### Crystals with the zinc-blende structure: mean nearest-neighbour distance and cohesive energy

Using the unnamed code and the AFQMC method, we computed the mean nearest-neighbour distance and cohesive energy for 13 crystals with the zinc-blende structure, and the table gathers them in one place. The mean atomic mass was not computed in the calculations but derived from the formula.

```json
[
  {"crystal": "SiC", "mean atomic mass (u)": 20.0, "mean nearest-neighbour distance (Å)": 1.888, "cohesive energy (eV/atom)": 6.468},
  {"crystal": "SnC", "mean atomic mass (u)": 65.4, "mean nearest-neighbour distance (Å)": 2.177, "cohesive energy (eV/atom)": 4.809},
  {"crystal": "BeTe", "mean atomic mass (u)": 68.3, "mean nearest-neighbour distance (Å)": 2.437, "cohesive energy (eV/atom)": 3.492},
  {"crystal": "BN", "mean atomic mass (u)": 12.4, "mean nearest-neighbour distance (Å)": 1.562, "cohesive energy (eV/atom)": 6.780},
  {"crystal": "ZnS", "mean atomic mass (u)": 48.7, "mean nearest-neighbour distance (Å)": 2.340, "cohesive energy (eV/atom)": 3.210},
  {"crystal": "MgS", "mean atomic mass (u)": 28.2, "mean nearest-neighbour distance (Å)": 2.446, "cohesive energy (eV/atom)": 3.983},
  {"crystal": "GaP", "mean atomic mass (u)": 50.3, "mean nearest-neighbour distance (Å)": 2.354, "cohesive energy (eV/atom)": 3.761},
  {"crystal": "CdS", "mean atomic mass (u)": 72.2, "mean nearest-neighbour distance (Å)": 2.530, "cohesive energy (eV/atom)": 2.863},
  {"crystal": "MgSe", "mean atomic mass (u)": 51.6, "mean nearest-neighbour distance (Å)": 2.567, "cohesive energy (eV/atom)": 3.585},
  {"crystal": "GaAs", "mean atomic mass (u)": 72.3, "mean nearest-neighbour distance (Å)": 2.448, "cohesive energy (eV/atom)": 3.391},
  {"crystal": "SiGe", "mean atomic mass (u)": 50.4, "mean nearest-neighbour distance (Å)": 2.395, "cohesive energy (eV/atom)": 4.368},
  {"crystal": "ZnTe", "mean atomic mass (u)": 96.5, "mean nearest-neighbour distance (Å)": 2.637, "cohesive energy (eV/atom)": 2.458},
  {"crystal": "BP", "mean atomic mass (u)": 20.9, "mean nearest-neighbour distance (Å)": 1.962, "cohesive energy (eV/atom)": 5.263}
]
```

The largest mean nearest-neighbour distance belongs to ZnTe (2.637 Å), while BN has the smallest (1.562 Å). The mean nearest-neighbour distance and the cohesive energy are broadly linked in an inverse way, in that crystals with a larger mean nearest-neighbour distance mostly show a lower cohesive energy. One exception is MgS. Its mean nearest-neighbour distance of 2.446 Å is larger than the 2.340 Å of ZnS, but its cohesive energy, at 3.983 eV/atom, is higher than that of ZnS, at 3.210 eV/atom.